Listed below are the minimum optical phonon frequency, maximum zone-centre phonon frequency without LO shift, Young's modulus and bulk modulus of 15 crystals that contain tin, as calculated with MACE-MPA-0 in MACE.

| crystal | structure | min. optical phonon at Γ (cm⁻¹) | max. phonon at Γ, no LO shift (cm⁻¹) | Young's modulus (GPa) | bulk modulus (GPa) |
|---|---|---|---|---|---|
| Ir3SnO8 | Immm | 106.3 | 674.6 | 212 | 219 |
| Zr2Sn3O10 | Cmmm | 64.7 | 715.5 | 219 | 180 |
| SrSn2PbO6 | P4/mmm | -95.8 | 705.2 | 206 | 141 |
| Nb6HgSn | Pm-3 | 73.9 | 131.0 | 163 | 122 |
| SrCdSn2O6 | R3 | 106.0 | 584.3 | 119 | 115 |
| MoSn2 | P6_422 | 66.3 | 154.4 | 128 | 95 |
| Si3Sn2C3 | P3m1 | 49.7 | 840.9 | 93 | 94 |
| MnCoSn2 | P2/m | 57.2 | 234.4 | 144 | 89 |
| CuAuSn2 | Imm2 | 34.6 | 189.8 | 52 | 71 |
| Na2SrSnO4 | P-6m2 | 73.0 | 633.6 | 46 | 62 |
| InCuAu2Sn4 | P2/m | -28.1 | 166.3 | 31 | 55 |
| GaSn11 | Cm | 24.5 | 126.6 | 28 | 45 |
| GeSnSb4Te8 | C2/m | 19.5 | 141.0 | 29 | 38 |
| Na2MnSnTe4 | Cm | 33.4 | 167.9 | 24 | 26 |
| Si2GeSnO8 | C2 | 57.9 | 1042.1 | 50 | 18 |

Sorting by Young's modulus brings out a trend: the bulk modulus is mostly higher where the Young's modulus is higher, even if not in every case. Not every pair follows this. Si2GeSnO8 has a higher Young's modulus than GaSn11, 50 GPa against 28 GPa, yet its bulk modulus is lower: 18 GPa against 45 GPa. In the comparison of MnCoSn2 with SrCdSn2O6, the tendency breaks down as well. The Young's modulus is higher for MnCoSn2 (144 GPa) than for SrCdSn2O6 (119 GPa), but the bulk modulus of MnCoSn2, 89 GPa, is lower than the 115 GPa found for SrCdSn2O6. The 6 crystals that contain oxygen have a mean Young's modulus of 142 GPa. For the others, the mean is 77 GPa. At the top end of the Young's modulus range stands Zr2Sn3O10 with 219 GPa. The bottom end is Na2MnSnTe4 with 24 GPa. In the phonon table, negative frequencies stand for imaginary ones. An imaginary frequency means the structure is not stable in this form. Some of these crystals exist only on paper. The calculations do not tell whether all of them can be made.